The table below lists the mean nearest-neighbour distance, formation energy and density of 9 crystals that contain calcium, which I calculated with PET-OMAD-S in UPET. Unlike the other values, the mean atomic mass follows from the chemical formula and not from the calculations.

| crystal | structure | mean nearest-neighbour distance (Å) | formation energy (eV/atom) | mean atomic mass (u) | density (g/cm³) |
|---|---|---|---|---|---|
| CaPdTe | I4_1md | 2.7978 | -1.0283 | 91 | 6.2 |
| Sr5CaBi2N2 | I4/mmm | 2.7459 | -0.9815 | 92 | 5.7 |
| SrCaZn4P4 | C2/m | 2.5187 | -0.7082 | 51 | 4.4 |
| CaP3 | C2/m | 2.3631 | -0.6814 | 33 | 2.9 |
| SrCaOsH6 | F-43m | 1.9179 | -0.6328 | 36 | 5.4 |
| Ca3LaGe8 | P-4m2 | 2.6708 | -0.5087 | 70 | 5.1 |
| CaMg14Nb | P-6m2 | 3.0587 | 0.0848 | 30 | 2.2 |
| Sr3Ca4La | Im-3m | 3.8250 | 0.0939 | 70 | 2.7 |
| Sr6Ca3La5 | Pm | 3.6559 | 0.1389 | 96 | 3.8 |

As a rough rule, the higher the density, the lower the formation energy, with some exceptions. I would point to SrCaOsH6 and SrCaZn4P4 as a case that goes against this. Although SrCaOsH6 has the higher density (5.4 g/cm³, compared with 4.4 g/cm³), its formation energy (-0.6328 eV/atom) is higher than that of SrCaZn4P4 (-0.7082 eV/atom). Another exception I want to point out is Ca3LaGe8 against CaP3: Ca3LaGe8 has the higher density (5.1 g/cm³ versus 2.9 g/cm³), but its formation energy of -0.5087 eV/atom is higher than the -0.6814 eV/atom of CaP3. The mean formation energy is -0.0920 eV/atom for the 3 crystals that contain lanthanum and -0.6579 eV/atom for all others.